**On the mean nearest-neighbour distance and formation energy of crystals of space group P321**

For 8 crystals of space group P321 I calculated the mean nearest-neighbour distance and formation energy with PBEsol, using Quantum ESPRESSO 7.5, and the following table sets out the results. I have included the mean atomic mass, but it was not calculated in the same sense as the other columns. It comes from the formula alone.

\begin{tabular}{lrrr}
\hline
crystal & mean nearest-neighbour distance (Å) & mean atomic mass (u) & formation energy (eV/atom) \\
\hline
CaH12Cl2O6 & 1.174 & 10.43 & -1.31 \\
Si3GeO8 & 1.640 & 23.74 & -2.56 \\
NbVN2 & 1.995 & 42.97 & -1.25 \\
NbMoN2 & 2.041 & 54.22 & -0.89 \\
TiNbN2 & 2.041 & 42.20 & -1.48 \\
Na2TeO3 & 2.068 & 36.93 & -1.41 \\
TaNbN2 & 2.074 & 75.47 & -1.37 \\
Zr3Nb3Hg2 & 2.736 & 119.20 & -0.09 \\
\hline
\end{tabular}

As a rough rule, the larger the mean nearest-neighbour distance, the higher the mean atomic mass, with some exceptions. I would point to Na2TeO3 and NbVN2 as a case that goes against this. Although Na2TeO3 has the larger mean nearest-neighbour distance (2.068 Å, compared with 1.995 Å), its mean atomic mass (36.93 u) is lower than that of NbVN2 (42.97 u). Of the crystals in the table, Zr3Nb3Hg2 has the largest mean nearest-neighbour distance (2.736 Å) and CaH12Cl2O6 the smallest (1.174 Å).